Table of change in volume per atom and distance to the site's neighbours, point defects in crystals that contain molybdenum

Calculated values of change in volume per atom and distance to the site's neighbours follow for 13 point defects in crystals that contain molybdenum. Method: rev-vdW-DF2. Program: VASP 6.6.1.

| crystal | crystal structure | defect | change in volume (%) | mean distance to neighbours (Å) |
|---|---|---|---|---|
| Mo4Te5Se3 | Pm | 20% P | -6.171 | 2.4177 |
| Mo2Te3Se | P3m1 | 16.7% As | -3.895 | 2.5075 |
| WMo3Te4Se4 | Pm | 25% As | -3.827 | 2.5603 |
| WMoTe2S2 | P-6m2 | P-doped, cell of 24 atoms | -2.292 | 2.4400 |
| NbMoTe2Se2 | P-6m2 | Br-doped, cell of 24 atoms | -1.114 | 2.5977 |
| NbMoSe4 | P-6m2 | S-doped, cell of 24 atoms | -0.750 | 2.4528 |
| WMo3Te6Se2 | Pmm2 | Fe-doped, cell of 24 atoms | -0.677 | 2.6459 |
| WMoTe2Se2 | P3m1 | I-doped, cell of 36 atoms | -0.034 | 2.7681 |
| W3MoTe4S4 | P3m1 | 25% Bi | 0.252 | 2.9683 |
| WMo3Te4S4 | Pm | Ta-doped, cell of 24 atoms | 0.584 | 2.6109 |
| TiMoS4 | P-6m2 | Sb-doped, cell of 24 atoms | 2.634 | 2.5757 |
| WMoTeS3 | P3m1 | In-doped, cell of 24 atoms | 3.179 | 2.5834 |
| MoTe2 | P6_3/mmc | 12.5% In | 3.900 | 2.9588 |

The change in volume per atom of MoTe2 with 12.5% In is the largest in the set (3.900 %). The change in volume per atom of Mo4Te5Se3 with 20% P is the smallest (-6.171 %). The trend is positive. Crystals whose distance to the site's neighbours is larger usually show a larger change in volume per atom. Fe-doped WMo3Te6Se2 and Sb-doped TiMoS4 do not fit. With 2.6459 Å against 2.5757 Å, Fe-doped WMo3Te6Se2 has the larger distance to the site's neighbours. Its change in volume per atom, -0.677 %, is nonetheless smaller than that of Sb-doped TiMoS4, 2.634 %. Compare Br-doped NbMoTe2Se2 and In-doped WMoTeS3. Distance to the site's neighbours: 2.5977 Å and 2.5834 Å, almost equal. Change in volume per atom: -1.114 % and 3.179 %, clearly apart. Mean change in volume per atom: -2.353 % for the 7 crystals that contain selenium, 1.376 % for the rest.